For this table we took 11 elemental crystals and ran revPBE calculations in the unnamed code to get their volume per atom and density.

| crystal | structure | volume per atom (Å³) | density (g/cm³) |
|---|---|---|---|
| Pt | diamond | 24.6 | 13.2 |
| Pd | Pm-3m | 18.3 | 9.6 |
| Co | fcc | 11.1 | 8.8 |
| Nb | fcc | 18.9 | 8.2 |
| Sb | fcc | 27.9 | 7.2 |
| Al | fcc | 16.8 | 2.7 |
| Sr | P6/mmm | 58.2 | 2.5 |
| Be | fcc | 8.1 | 1.9 |
| Cs | P-1 | 122.5 | 1.8 |
| Cs | P6_3/mmc | 129.1 | 1.7 |
| H | I4/mmm | 15.7 | 0.1 |

We looked for a link between volume per atom and density and, for these crystals, did not find a clear one. The density follows from dividing the mean atomic mass by the volume per atom. In units of u and Å³, the quotient times 1.6605 is the density in g/cm³.